This table holds Drude plasma energy, maximum zone-centre phonon frequency without LO shift and minimum optical phonon frequency for 10 crystals that contain gallium. The values come from PBEsol calculations in VASP 6.6.1.

```
crystal,Drude plasma energy (eV),"max. phonon at Γ, no LO shift (cm⁻¹)",min. optical phonon at Γ (cm⁻¹)
LiGa2Rh (Heusler),7.41,395.64,165.29
LiGa2Pt (Heusler),7.15,350.27,136.00
LiGa2Pd (Heusler),7.14,357.57,147.40
GaInTe2 (R-3m),6.60,138.33,89.31
TiGa3 (I4/mmm),4.64,276.70,113.35
GaNi3 (Cu3Au type),4.34,285.47,180.77
Ta3GaRu2 (P4/mmm),4.19,216.26,64.23
GaTlTe2 (R-3m),4.13,146.41,54.38
LaGa2 (I4_1/amd),3.80,240.64,51.30
TaGa3 (I4/mmm),2.62,226.57,84.70
```

- Crystals with a higher Drude plasma energy mostly have a higher minimum optical phonon frequency.
- Compare LiGa2Pt and GaNi3: the Drude plasma energy is 7.15 eV against 4.34 eV, the minimum optical phonon frequency 136.00 cm⁻¹ against 180.77 cm⁻¹, so LiGa2Pt combines a higher Drude plasma energy with a minimum optical phonon frequency that is lower.
- Mean Drude plasma energy: 7.23 eV for the 3 crystals that contain lithium, 4.33 eV for the rest.